**Table of change in volume per atom and substitution energy for silicon-doped crystals that contain palladium**

Table 1 lists the change in volume per atom and substitution energy of 7 silicon-doped crystals that contain palladium. I calculated all values with PET-MAD-S 1.6 in UPET.

| crystal | crystal structure | defect | change in volume (%) | substitution energy (eV) |
|---|---|---|---|---|
| SrPd2Ge2 | I4/mmm | Si-doped, cell of 25 atoms | −0.7 | −0.1 |
| CdPd5As | P4/mmm | Si-doped, cell of 28 atoms | −0.8 | −0.7 |
| Ga5Pd | I4/mcm | Si-doped, cell of 24 atoms | −0.7 | 0.7 |
| Pd2Ge | P-62m | Si-doped, cell of 27 atoms | −0.6 | −0.4 |
| PdIrGe | P4/nmm | Si-doped, cell of 24 atoms | −0.6 | −0.9 |
| Li4Ga2PdPt | R3m | Si-doped, cell of 32 atoms | −1.0 | −0.1 |
| AlPd | P2_13 | Si-doped, cell of 32 atoms | −0.3 | 0.7 |

In this set, the change in volume per atom is largest for Si-doped AlPd and smallest for Si-doped Li4Ga2PdPt, at −0.3 % and −1.0 % respectively. I see no systematic connection between the substitution energy and the change in volume per atom in these data. The defects considered here carry no charge. Their energies are referenced to the pure elements, with which atoms are exchanged.